Below you'll find 11 crystals that contain zinc with their effective electron mass, minimum direct gap and effective hole mass. These are calculated values. The method was PBE+D3(BJ), run in SIESTA. The structures were not relaxed with the method used here. That step was done with PBE.

| crystal | structure | electron mass (mₑ) | minimum direct gap (eV) | hole mass (mₑ) |
|---|---|---|---|---|
| Zn2Cd5HgSe8 | P3m1 | 0.046 | 0.311 | 0.166 |
| MgZn6Se7 | R3m | 0.106 | 1.422 | 0.291 |
| Zn2GeSnN4 | Pc | 0.111 | 0.958 | 0.312 |
| ZnCdSeS | P3m1 | 0.109 | 0.848 | 0.343 |
| MgZnSe2 | P6_3mc | 0.133 | 1.744 | 0.355 |
| Mg2Zn2TeSe3 | Fmm2 | 0.138 | 1.696 | 0.369 |
| Zn5SeS4 | R3m | 0.158 | 1.723 | 0.418 |
| MgZn2Cd3S6 | P3m1 | 0.171 | 1.533 | 0.504 |
| Mg3Zn2CdO6 | P3m1 | 0.282 | 0.628 | 0.869 |
| Mg2ZnCdO4 | R3m | 0.235 | 1.408 | 1.180 |
| Zn2As2O7 | C2/m | 0.270 | 2.116 | 1.775 |

- Mg3Zn2CdO6 comes out with the largest effective electron mass, 0.282 mₑ. At the other end is Zn2Cd5HgSe8, with 0.046 mₑ.
- Crystals with a larger effective electron mass mostly have a larger effective hole mass as well. It is a tendency, not a strict rule.
- Zn2GeSnN4 is one case that doesn't fit. Its effective electron mass of 0.111 mₑ is larger than the 0.109 mₑ of ZnCdSeS. Its effective hole mass of 0.312 mₑ is smaller than the 0.343 mₑ of ZnCdSeS.